Calculated band gap, ionisation energy and electron affinity of films that contain oxygen

The following table reports calculated band gap, ionisation energy and electron affinity for 9 films that contain oxygen. The calculations were made with r2SCAN+D3(BJ), and VASP 6.6.1 was used throughout. Structural relaxation preceded these calculations and was carried out with r2SCAN.

| crystal | crystal structure | film | band gap (eV) | ionisation energy (eV) | electron affinity (eV) |
|---|---|---|---|---|---|
| SiO2(0001) | P3_221 | 7.3 Å | 4.32 | 8.77 | 4.45 |
| CdO(001) | rock salt | 11.8 Å | 0.20 | 4.98 | 4.79 |
| In2O3(100) | C2/m | 5.8 Å | 1.24 | 6.49 | 5.25 |
| Li2SiO3(110) | Cmc2_1 | 14.0 Å | 5.00 | 6.03 | 1.04 |
| SiGeO4(001) | P-42_1m | 5.6 Å | 3.69 | 8.39 | 4.70 |
| Cu2SiO4(101) | I-42m | 3.9 Å | 0.31 | 6.98 | 6.67 |
| LuInO3(10-11) | R-3 | 9.2 Å | 2.18 | 5.26 | 3.09 |
| GeO2(001) | P4_12_12 | 7.2 Å | 2.79 | 8.32 | 5.53 |
| CaSO4(001) | Cmcm | 7.0 Å | 6.28 | 7.49 | 1.20 |

- As a rule, the band gap and the electron affinity move in opposite directions in this table, although individual crystals may depart from this.
- Compare SiGeO4(001) and LuInO3(10-11): the band gap is larger for SiGeO4(001) (3.69 eV against 2.18 eV), whereas the electron affinity of SiGeO4(001) is larger (4.70 eV against 3.09 eV). This does not follow the tendency.
- Of the crystals in the table, Cu2SiO4(101) has the largest electron affinity, at 6.67 eV, and Li2SiO3(110) the smallest, at 1.04 eV.